So far, 11 crystals that contain gallium have been calculated with PBE+D3(BJ) in CP2K 2026.2, and their effective electron mass and band gap are listed in the table. Before these calculations, all structures were relaxed with PBEsol. The mean atomic mass is not a calculated result but follows from the formula.

```
crystal             mean atomic mass (u)  electron mass (mₑ)  band gap (eV)
Al3GaIn2N6 (Cm)                     38.7                0.20           1.63
AlGaInN3 (P3m1)                     42.3                0.15           0.80
La2AlGaO6 (P4/mmm)                  47.1                0.44           3.27
Ga2InN3 (R3)                        49.4                0.10           0.86
GaP (zinc blende)                   50.3                0.31           1.61
AlGaInP3 (Cm)                       50.7                0.36           1.60
Al2Ga2Bi2S9 (Pbam)                  60.0                0.21           1.24
AlGaIn4P6 (Cm)                      61.8                0.09           1.03
AlGaSbP (Cm)                        62.4                0.10           0.45
Al2GaSb2As (Imm2)                   73.7                0.15           0.57
CsGaTe2 (C2/c)                     114.5                0.34           1.44
```

Crystals with a larger band gap mostly have a larger effective electron mass as well, though not in every case. For Al3GaIn2N6 and CsGaTe2, things go the other way: Al3GaIn2N6 leads in band gap with 1.63 eV against 1.44 eV, but its effective electron mass is smaller, at 0.20 mₑ compared with 0.34 mₑ. The band gap of Al3GaIn2N6 (1.63 eV) is close to that of AlGaInP3 (1.60 eV), but the effective electron mass is not: 0.20 mₑ compared with 0.36 mₑ. At 0.44 mₑ, the effective electron mass of La2AlGaO6 is the largest in the set, while AlGaIn4P6 comes lowest with 0.09 mₑ.